# Minimum optical phonon frequency and transverse speed of sound for crystals of four elements

This data set lists the minimum optical phonon frequency and transverse speed of sound of 15 crystals of four elements. All values were calculated with GFN1-xTB in tblite.

| crystal | structure | min. optical phonon at Γ (cm⁻¹) | transverse speed of sound (km/s) |
|---|---|---|---|
| In3TlAs3P | Amm2 | 22.29 | 1.77 |
| Al3Ga3SbAs5 | P3m1 | 24.24 | 2.25 |
| GaIn4AsP4 | R3m | 24.82 | 2.27 |
| AlGa5SbAs5 | Pm | 19.75 | 2.32 |
| Ga4SbAsP2 | P-42m | 59.04 | 2.55 |
| Al3In3AsP5 | Pmm2 | 36.03 | 2.64 |
| Al3Ga2As4P | Imm2 | 52.39 | 2.74 |
| Al2Ga4As3P3 | Pm | 49.84 | 2.86 |
| Si3Ge2SnC2 | Cmm2 | 26.60 | 3.18 |
| Al2Ga3InP6 | Cm | 49.97 | 3.24 |
| AlB4AsN4 | Cm | 49.83 | 3.31 |
| Al5AsP3N | Imm2 | 62.26 | 3.58 |
| ZrTi5C2N2 | C2 | 134.23 | 3.79 |
| HfTi3CN3 | P4mm | 108.34 | 3.87 |
| B5SbAs2P2 | Imm2 | 90.42 | 4.91 |

- Crystals with a higher transverse speed of sound generally also have a higher minimum optical phonon frequency, although the pattern is not without exceptions.
- Si3Ge2SnC2 and Ga4SbAsP2 go against this tendency. The transverse speed of sound of Si3Ge2SnC2 is higher (3.18 km/s compared with 2.55 km/s), but its minimum optical phonon frequency, at 26.60 cm⁻¹, is lower than the 59.04 cm⁻¹ of Ga4SbAsP2.
- Averaged over the 4 entries that contain nitrogen, the transverse speed of sound is 3.64 km/s, compared with 2.79 km/s for the rest.
- The highest transverse speed of sound in the table belongs to B5SbAs2P2 (4.91 km/s), and the lowest to In3TlAs3P (1.77 km/s).

The calculations say nothing about whether all of these crystals can be made. Some have only ever been proposed in theory.